## Numerical experiment: density, shear modulus, mean nearest-neighbour distance and band gap of crystals that contain cadmium

Recorded below are the density, shear modulus, mean nearest-neighbour distance and band gap of 11 crystals that contain cadmium. Every value was calculated with PBE using VASP 6.6.1.

```
crystal                     density (g/cm³)  shear modulus (GPa)  mean nearest-neighbour distance (Å)  band gap (eV)
NaCd3 (Fm-3m)                          6.41                 8.32                                3.118            0.0
CdAg2Pb (Pmm2)                         9.99                 7.77                                3.013            0.0
Na2CdSi (F-43m)                        3.66                14.84                                3.018            0.0
CdHgS2 (P-4m2)                         5.90                16.42                                2.577            0.2
Mg2CdHgTe3S (Pmm2)                     4.95                13.62                                2.675            0.7
MgZn2CdTe3Se (Pm)                      4.94                17.31                                2.642            0.9
ScInCdSe4 (P222)                       4.58                11.16                                2.618            1.1
Li2CdSiTe4 (I-4)                       4.35                10.92                                2.647            1.7
CsCdCl3 (cubic perovskite)             3.86                14.12                                2.884            1.7
HfCdO3 (R32)                           8.32                41.15                                2.123            2.3
CaCdF4 (Pmmn)                          4.55                32.52                                2.381            4.1
```

HfCdO3 shows the highest shear modulus in the table (41.15 GPa), CdAg2Pb the lowest (7.77 GPa). Sorting the table by shear modulus shows the mean nearest-neighbour distance decreasing for the most part.

The tendency fails for Na2CdSi relative to Li2CdSiTe4: the shear modulus is higher for Na2CdSi (14.84 GPa, as against 10.92 GPa), whereas the mean nearest-neighbour distance is larger (3.018 Å, as against 2.647 Å). CsCdCl3 and ScInCdSe4 likewise depart from the tendency. With 14.12 GPa against 11.16 GPa, CsCdCl3 has the higher shear modulus, but its mean nearest-neighbour distance (2.884 Å) is larger than that of ScInCdSe4 (2.618 Å).

Whether all of these crystals can actually be made is not established by calculations of this kind, and some exist only as theoretical structures.